### Computed values for point defects in crystals that contain oxygen: change in volume per atom and maximum gap near the Fermi level

The table below covers 17 point defects in crystals that contain oxygen. For each one it gives the change in volume per atom and maximum gap near the Fermi level as I computed them with PBE in the unnamed plane-wave code.

```
crystal,crystal structure,defect,change in volume (%),max. gap near the Fermi level (eV)
TaNO,P2_1/c,"Cl-doped, cell of 24 atoms",4.1,1.65
MgZnO2,P-4m2,"In-doped, cell of 32 atoms",2.8,1.56
SiO2,C2,"Ga-doped, cell of 24 atoms",2.6,5.18
Mg2SiO4,spinel,"Sn-doped, cell of 56 atoms",2.6,3.75
MgHfSi2O7,C2,"Au-doped, cell of 44 atoms",2.1,2.52
Al3InO6,R3,"Ge-doped, cell of 40 atoms",1.7,2.81
YTaO4,P2_1,"N-doped, cell of 24 atoms",1.1,2.22
SrHfO3,I4/mcm,"Ba-doped, cell of 40 atoms",0.8,4.06
Ca2In2O5,Ima2,"Sn-doped, cell of 36 atoms",0.6,0.77
Mg2ZnO3,P-3m1,"N-doped, cell of 54 atoms",0.5,1.90
La2O3,P6/mmm,"F-doped, cell of 30 atoms",0.3,1.68
KSbO3,R-3,"Mo-doped, cell of 40 atoms",-0.2,2.04
SrCaTi2O6,I-42m,"Na-doped, cell of 40 atoms",-0.5,2.20
Mg2ZnCdO4,Cm,"Ga-doped, cell of 32 atoms",-1.0,0.99
TiSn3O8,Immm,11.1% Al,-2.0,1.88
Li2Mn3CdO8,R-3m,"Be-doped, cell of 28 atoms",-2.5,0.83
ScPO4,I-4,"Zn-doped, cell of 24 atoms",-7.7,5.03
```

For these entries the maximum gap near the Fermi level and the change in volume per atom look unrelated, at least without a clear trend one way or the other.